### Maximum shift of a host atom, outward shift of the neighbours and defect formation energy of point defects in crystals that contain oxygen: calculated values

The table lists the maximum shift of a host atom, outward shift of the neighbours and defect formation energy of 9 point defects in crystals that contain oxygen. I calculated all values with optB88-vdW in SIESTA 5.4.2.

```
crystal    crystal structure                                                    defect  max. shift of a host atom (Å)  mean outward shift of neighbours (Å)  defect formation energy (eV)
Na2CaOF2              P4/mmm                              Na vacancy, cell of 23 atoms                          0.202                                  0.11                          3.36
Ba2NbSnO6             P4/mmm                              Ba vacancy, cell of 29 atoms                          0.231                                  0.09                          4.46
Si3SnO8                 Cmmm                Si vacancy (site 1 of 2), cell of 23 atoms                          0.253                                  0.14                         12.41
IrO2                P4_2/mnm                               O vacancy, cell of 23 atoms                          0.294                                 −0.17                          3.95
Au2O                   Pn-3m                               O vacancy, cell of 23 atoms                          0.343                                 −0.34                          0.33
NbAlO4              P2_12_12       O vacancy (next to 1 Al and 2 Nb), cell of 23 atoms                          0.428                                  0.06                          6.68
SiPb6O8               P6_3mc         Si-on-Pb antisite (site 1 of 2), cell of 30 atoms                          0.515                                 −0.23                         −0.86
CaCl2O4                    –                       Cl vacancy, sheet, cell of 27 atoms                          0.721                                 −0.41                          0.78
Ru3PbO8                 Cmmm  O vacancy (next to 1 O, 1 Pb and 2 Ru), cell of 23 atoms                          0.804                                 −0.25                          2.44
```

The outward shift of the neighbours and the maximum shift of a host atom tend to move in opposite directions in this set. The tendency does not hold for the Si-on-Pb antisite in SiPb6O8 and the O vacancy in Au2O. With −0.23 Å against −0.34 Å, the Si-on-Pb antisite in SiPb6O8 has the larger outward shift of the neighbours, but its maximum shift of a host atom, 0.515 Å, is larger than that of the O vacancy in Au2O, 0.343 Å. The largest maximum shift of a host atom in the table belongs to the O vacancy in Ru3PbO8 (0.804 Å), the smallest to the Na vacancy in Na2CaOF2 (0.202 Å).

All defects here are neutral. Their energies refer to atoms exchanged with the pure elements.